For 10 films that contain oxygen, the ionisation energy, minimum direct gap, surface energy and electron affinity were calculated with PBE. The calculations were done in CP2K 2026.2. The table shows the results.

```
crystal         crystal structure    film  ionisation energy (eV)  minimum direct gap (eV)  surface energy (J/m²)  electron affinity (eV)
Al2O3(10-11)                 R-3c   9.9 Å                   7.040                    3.627                    2.1                    3.44
LaNbO4(001)                I4_1/a  11.7 Å                   6.893                    3.958                    0.6                    3.00
NbVO5(100)                 Pmn2_1   9.3 Å                   6.793                    1.709                    0.6                    5.18
AlGaO3(11-20)                 R-3   4.9 Å                   6.756                    1.965                    1.5                    4.79
ZrTiO4(100)                  C2/m  15.4 Å                   5.978                    2.068                    1.0                    4.05
SrZrO3(100)                  Pnma   8.8 Å                   5.721                    3.592                    1.1                    2.13
Mg2Zn3O5(100)                C2/m  13.6 Å                   5.224                    1.763                    1.0                    3.95
Li6TeO6(10-11)                R-3  15.0 Å                   5.163                    2.546                    0.5                    2.62
CaPbO2(100)                  Pmma   9.8 Å                   3.305                    1.196                    0.3                    2.11
RbO(100)                     Immm  12.5 Å                   1.869                    0.814                    0.4                    1.06
```

The columns for ionisation energy and minimum direct gap show a trend. The minimum direct gap mostly increases as the ionisation energy increases. Comparing NbVO5(100) and Li6TeO6(10-11) shows an exception. The ionisation energy is higher for NbVO5(100) (6.793 eV) than for Li6TeO6(10-11) (5.163 eV). The minimum direct gap, however, is smaller for NbVO5(100) (1.709 eV) than for Li6TeO6(10-11) (2.546 eV).

Among these crystals, the minimum direct gap is largest for LaNbO4(001), with 3.958 eV. It is smallest for RbO(100), with 0.814 eV. LaNbO4(001) has an ionisation energy of 6.893 eV, and NbVO5(100) has 6.793 eV. These are nearly the same. Their values of minimum direct gap, 3.958 eV and 1.709 eV, are clearly different.